For 8 carbon-doped crystals that contain nitrogen we calculated the maximum atomic spin moment and gap between filled and empty levels with PBE, using CP2K 2026.2. The results are collected in the table below. The geometries were taken from earlier relaxations performed with PBEsol.

| crystal | crystal structure | defect | max. spin moment of an atom (μB) | gap between filled and empty levels (eV) |
|---|---|---|---|---|
| Si3N4 | P31c | C-doped, cell of 28 atoms | 0.853 | 1.3 |
| YScAl4N6 | Cm | C-doped, cell of 36 atoms | 0.671 | 0.6 |
| AlBN2 | P-4m2 | C-doped, cell of 32 atoms | 0.625 | 0.7 |
| Si3Ge3N8 | C2 | C-doped, cell of 28 atoms | 0.721 | 1.1 |
| Sc2Al3InN6 | P31m | C-doped, cell of 36 atoms | 0.526 | 0.2 |
| Ge3N4 | P31c | C-doped, cell of 28 atoms | 0.924 | 0.9 |
| Si2GeN4 | P2_1/m | C-doped, cell of 28 atoms | 0.829 | 0.8 |
| TiSi5N8 | Pm | C-doped, cell of 28 atoms | 0.786 | 0.4 |

- Of the crystals considered, C-doped Si3N4 has the largest gap between filled and empty levels, at 1.3 eV, whereas C-doped Sc2Al3InN6, at 0.2 eV, has the smallest.
- The gap between filled and empty levels and the maximum atomic spin moment broadly increase together across the table.
- The comparison of C-doped AlBN2 with C-doped TiSi5N8 runs counter to this trend. Although C-doped AlBN2 has the larger gap between filled and empty levels of the two (0.7 eV against 0.4 eV), its maximum atomic spin moment is smaller (0.625 μB against 0.786 μB).
- C-doped Si3Ge3N8 and C-doped Si2GeN4 likewise run against the trend, since C-doped Si3Ge3N8 has the larger gap between filled and empty levels (1.1 eV against 0.8 eV) but a smaller maximum atomic spin moment (0.721 μB against 0.829 μB).
- Averaged over the 3 crystals that contain aluminium, the gap between filled and empty levels is 0.5 eV. For the other crystals the mean is 0.9 eV.